**Crystals of space group R-3m that contain oxygen: shear modulus, maximum zone-centre phonon frequency without LO shift and Debye temperature**

The data cover 10 crystals of space group R-3m that contain oxygen. Their shear modulus, maximum zone-centre phonon frequency without LO shift and Debye temperature were computed in SevenNet at the SevenNet-l3i5 level.

```
crystal     shear modulus (GPa)  max. phonon at Γ, no LO shift (cm⁻¹)  elastic Debye temperature (K)
Mg5Zn2O7                   79.6                                606.75                         658.09
LiScO2                     57.0                                808.08                         627.61
Hf2Sn3O10                  56.0                                563.55                         381.03
TiSiO4                     25.4                               1132.54                         452.90
Mg4Zn3O7                   78.4                                602.22                         620.83
LiAu3O2                     9.6                                658.06                         126.10
ScAlSiO                    28.6                                714.41                         409.64
MgZn4O5                    63.2                                548.69                         500.66
Pd3Bi2O2                   21.7                                395.31                         189.44
Li4NbZn3O8                 28.9                                630.65                         388.25
```

As a rule, a higher shear modulus comes with a higher Debye temperature. The trend is clear but not strict. Against the trend, the Debye temperature of Hf2Sn3O10 is lower than that of TiSiO4, at 381.03 K against 452.90 K. This holds although the shear modulus of Hf2Sn3O10 is higher, at 56.0 GPa against 25.4 GPa. Among these crystals, the shear modulus is highest for Mg5Zn2O7 (79.6 GPa). It is lowest for LiAu3O2 (9.6 GPa). The shear modulus is almost equal for LiScO2 (57.0 GPa) and Hf2Sn3O10 (56.0 GPa). The Debye temperature is 627.61 K for LiScO2 and 381.03 K for Hf2Sn3O10. For the 3 crystals that contain magnesium, the shear modulus averages 73.7 GPa. For all others it averages 32.5 GPa.